The following table collects elastic constant C11, formation energy and shear modulus for 7 crystals that contain gallium. These are calculated values, obtained with PET-OMAD-S using UPET 0.3.1.

```
crystal                C11 (GPa)  formation energy (eV/atom)  shear modulus (GPa)
Sc2Al2GaN5 (R3m)             283                      -1.323                66.99
GaN (zinc blende)            260                      -0.606               100.01
GaIn3N4 (P-43m)              188                      -0.130                60.24
Sc2AlGa (P4/mmm)             164                      -0.547                40.06
NbGaGeC (R3m)                128                       0.285                16.19
LiGaGe (half-Heusler)         94                      -0.292                36.49
AlGaHgTe4 (I-4)               40                      -0.295                16.53
```

There is a tendency in the table for the elastic constant C11 to be higher where the shear modulus is higher. We should not read too much into this tendency. For GaN the shear modulus is 100.01 GPa and for Sc2Al2GaN5 it is 66.99 GPa, so GaN has the higher shear modulus. Its elastic constant C11, however, is lower, at 260 GPa against 283 GPa. The shear modulus of GaN, 100.01 GPa, is the highest in the table, while that of NbGaGeC, 16.19 GPa, is the lowest.